Volume per atom and formation energy of crystals of space group F-43m that contain chlorine

I ran SevenNet-l3i5 calculations in SevenNet 0.13.0 for 6 crystals of space group F-43m that contain chlorine, and the table collects the resulting volume per atom and formation energy. The average atomic mass is just a consequence of the composition, so it is not an output of the calculations.

<table>
<tr><th>crystal</th><th>volume per atom (Å³)</th><th>formation energy (eV/atom)</th><th>mean atomic mass (u)</th></tr>
<tr><td>CsRbZrCl6</td><td>33.4</td><td>-2.0139</td><td>58</td></tr>
<tr><td>CsRbHfCl6</td><td>33.1</td><td>-2.0549</td><td>68</td></tr>
<tr><td>CsRbSnCl6</td><td>32.9</td><td>-1.5433</td><td>61</td></tr>
<tr><td>CsRbTiCl6</td><td>31.5</td><td>-1.8699</td><td>53</td></tr>
<tr><td>TlClO4</td><td>19.6</td><td>-0.2454</td><td>51</td></tr>
<tr><td>Li6AsClO5</td><td>11.9</td><td>-1.8709</td><td>18</td></tr>
</table>

If you compare mean atomic masses and volumes per atom, the crystals with the higher mean atomic masses mostly also have the larger volumes per atom. CsRbHfCl6 goes against this. Its mean atomic mass is higher than that of CsRbZrCl6 (68 u against 58 u), yet its volume per atom is smaller (33.1 Å³ against 33.4 Å³). The largest volume per atom in the table belongs to CsRbZrCl6 (33.4 Å³), and the smallest to Li6AsClO5 (11.9 Å³).